Calculated effective hole mass, minimum direct gap, effective electron mass and density of crystals that contain selenium

The table lists the effective hole mass, minimum direct gap, effective electron mass and density of 7 crystals that contain selenium, all calculated with PBEsol in the unnamed code.

\begin{tabular}{lrrrr}
\hline
crystal & hole mass (mₑ) & minimum direct gap (eV) & electron mass (mₑ) & density (g/cm³) \\
\hline
GaCd2AgSe4 (I-42m) & 0.1 & 0.318 & 0.04 & 5.70 \\
Cd10Se9S (Cm) & 0.1 & 0.501 & 0.05 & 5.58 \\
Zn4TeSe2S (I-42m) & 0.3 & 1.296 & 0.10 & 5.28 \\
Zn3CdSeS3 (R3m) & 0.3 & 1.432 & 0.14 & 4.72 \\
BaSe (rock salt) & 0.5 & 2.029 & 0.40 & 5.12 \\
Zn2HgSe3 (P1) & 0.5 & 0.549 & 0.18 & 7.21 \\
Ge3Se4O2 (P1) & 1.0 & 1.500 & 0.33 & 4.64 \\
\hline
\end{tabular}

Zn2HgSe3 has the highest density in the table, 7.21 g/cm³, and Ge3Se4O2 the lowest, 4.64 g/cm³. On the whole, the minimum direct gap falls as the density rises: where the density is higher, the minimum direct gap is mostly smaller. One exception involves BaSe and Zn3CdSeS3. Although BaSe has the higher density, with 5.12 g/cm³ against 4.72 g/cm³, its minimum direct gap of 2.029 eV is larger than that of Zn3CdSeS3, 1.432 eV.